The table below lists mean nearest-neighbour distance and Grüneisen parameter for 9 crystals of three elements, all calculated with PET-OMAD-S in UPET.

| crystal | structure | mean nearest-neighbour distance (Å) | Grüneisen parameter at 300 K |
|---|---|---|---|
| LuBSe3 | R-3c | 2.11 | 1.6 |
| GeSnO4 | I4_1md | 1.91 | 1.2 |
| BaZn2Si2 | I4/mmm | 2.67 | 2.1 |
| Mg8Si3Sn | Pm-3m | 2.77 | 1.4 |
| SrCa3F8 | Pm-3m | 2.37 | 1.8 |
| LiBeSb | P4/nmm | 2.62 | 1.6 |
| Ti3GaN4 | Pm-3m | 2.11 | 1.4 |
| Ag2BrCl | P4/mmm | 2.77 | 2.6 |
| HfInAg2 | Heusler | 2.89 | 2.4 |

Crystals with a larger Grüneisen parameter tend to have a larger mean nearest-neighbour distance as well. Compared with Mg8Si3Sn, SrCa3F8 has a larger Grüneisen parameter, 1.8 against 1.4. Even so, its mean nearest-neighbour distance of 2.37 Å is smaller than that of Mg8Si3Sn, 2.77 Å. In this set the Grüneisen parameter is largest for Ag2BrCl (2.6) and smallest for GeSnO4 (1.2).